## Calculated shear modulus, mean nearest-neighbour distance and bulk modulus of crystals of space group Imm2

Below are calculated values for 17 crystals of space group Imm2. The table gives the shear modulus, mean nearest-neighbour distance and bulk modulus, computed with PET-OMAD-S in UPET.

```
crystal      shear modulus (GPa)  mean nearest-neighbour distance (Å)  bulk modulus (GPa)
B3PN2                        214                               1.6438                 264
In2B3N5                      120                               1.6907                 238
Sc3AlN4                       76                               2.0447                 169
In2B3P5                       64                               2.0981                 110
Ti5Mo2C3N4                   156                               2.1025                 278
In2B3As5                      51                               2.2055                  89
Zr2Hf2CN3                    153                               2.2529                 242
YScInN3                       99                               2.2832                 171
AlGa4As5                      37                               2.4529                  64
Ga2In3As2P3                   32                               2.4877                  64
Al3Sb2As                      31                               2.5341                  56
In5Sb2P3                      24                               2.5953                  53
SrZrAl2Ge2                    30                               2.6261                  76
TiTa2Al8Mo                    65                               2.6694                 128
NbSbAs2I2                     12                               2.6925                  16
TiTa2Al8W                     59                               2.6954                 131
SiPb2                         13                               2.7303                  37
```

The shear modulus ranges from 12 GPa for NbSbAs2I2 to 214 GPa for B3PN2. In general, a higher bulk modulus goes with a higher shear modulus. SrZrAl2Ge2 and AlGa4As5 break the tendency. With 76 GPa, SrZrAl2Ge2 has a higher bulk modulus than AlGa4As5, which has 64 GPa. Yet the shear modulus of SrZrAl2Ge2, 30 GPa, is lower than that of AlGa4As5, 37 GPa. Only one element differs along In2B3N5 120 GPa, In2B3P5 64 GPa, In2B3As5 51 GPa, each time one row further down the group. Each step lowers the shear modulus. Not every crystal here is known to exist. Some are only hypothetical, and the calculations cannot tell which can be made.